I calculated mean nearest-neighbour distance, Fermi velocity and band gap for 8 crystals of space group R-3m that contain sulfur with PBEsol, using GPAW 26.7.0. The results are collected in the table below. I derived the mean atomic mass from each formula. It is not a calculated result.

```
crystal  mean nearest-neighbour distance (Å)  mean atomic mass (u)  mean Fermi velocity (×10⁵ m/s)  band gap (eV)
Cd2TeS                                2.7980                  96.1                            5.43            0.0
Mn2TeS                                2.5306                  67.4                            2.31            0.0
Zn2SeS                                2.5511                  60.4                            4.12            0.0
MnCoS2                                2.3508                  44.5                            3.23            0.0
Ni2SeS                                2.3396                  57.1                            4.95            0.0
HgSnS2                                2.7894                  95.9                            5.78            0.0
Cd2SeS                                2.7356                  84.0                            3.27            0.0
TaVS2                                 2.4668                  74.0                            3.25            0.0
```

The mean atomic mass and the mean nearest-neighbour distance tend to rise together: a higher mean atomic mass usually comes with a larger mean nearest-neighbour distance. An exception is TaVS2: its mean atomic mass (74.0 u) is higher than that of Zn2SeS (60.4 u), yet its mean nearest-neighbour distance (2.4668 Å) is smaller than that of Zn2SeS (2.5511 Å). The largest value of mean nearest-neighbour distance in this set, 2.7980 Å, is that of Cd2TeS. The smallest, 2.3396 Å, is that of Ni2SeS.